# Crystals of space group P4/mmm that contain ruthenium: transverse speed of sound, elastic constant C13 and Poisson's ratio

Calculations with MACE-MPA-0 in MACE give the transverse speed of sound, elastic constant C13 and Poisson's ratio of the 8 crystals of space group P4/mmm that contain ruthenium shown in the table.

```
crystal     transverse speed of sound (km/s)  C13 (GPa)  Poisson's ratio
Co2NiRuSi8                               3.0      166.1           0.3818
Nb2PtRu                                  2.3      163.1           0.3539
ZrRu2W                                   2.4      161.1           0.3455
Al2CuRu3                                 3.5      156.8           0.2801
Co2PtRuSi8                               2.4      153.9           0.4020
Co2PdRuSi8                               2.8      152.9           0.3865
Ti5Ru3                                   3.3      112.3           0.3083
Al5CoRu4                                 4.0      110.4           0.2412
```

- In general, the higher the transverse speed of sound, the lower the Poisson's ratio, although the trend is not strict.
- The trend does not hold for every pair. Co2NiRuSi8 has the higher transverse speed of sound (3.0 km/s against 2.4 km/s), yet its Poisson's ratio is higher than that of ZrRu2W (0.3818 against 0.3455).
- In the series Co2NiRuSi8 3.0 km/s, Co2PdRuSi8 2.8 km/s, Co2PtRuSi8 2.4 km/s, one element moves down a group of the periodic table, and the transverse speed of sound falls at each step.
- The highest transverse speed of sound in the table belongs to Al5CoRu4, with 4.0 km/s. The lowest belongs to Nb2PtRu, with 2.3 km/s.